# Elastic constant C13, transverse speed of sound and elastic constant C11 across crystals that contain zinc

For 8 crystals that contain zinc, elastic constant C13, transverse speed of sound and elastic constant C11 were calculated with r2SCAN using the unnamed plane-wave code. The results are tabulated below.

```
crystal    structure  C13 (GPa)  transverse speed of sound (km/s)  C11 (GPa)
ZnSnPF        P4/mmm      40.85                             2.071      57.59
ZnAl2Te4       P-42m      26.64                             2.180      58.55
HgZnTe2       P6_3mc      27.87                             1.629      67.42
HgZnTe2          R3m      28.42                             1.633      70.53
ZnHg4S5        I-4m2      56.18                             1.577      90.19
Zn4SeS3         P3m1      42.57                             2.746     121.51
HfZn2Ga       P4/mmm      70.69                             2.780     207.65
MgZnSi2O6         R3      86.54                             4.929     460.48
```

- The elastic constant C13 and the elastic constant C11 largely follow each other: a higher elastic constant C13 usually comes with a higher elastic constant C11.
- The trend does not hold for ZnSnPF and HgZnTe2 (P6_3mc). With 40.85 GPa against 27.87 GPa, the elastic constant C13 of ZnSnPF is higher, while its elastic constant C11, 57.59 GPa against 67.42 GPa, is lower.
- The 3 crystals that contain tellurium have a mean elastic constant C11 of 65.50 GPa, the others one of 187.48 GPa.
- The elastic constant C11 is highest for MgZnSi2O6, at 460.48 GPa, and lowest for ZnSnPF, at 57.59 GPa.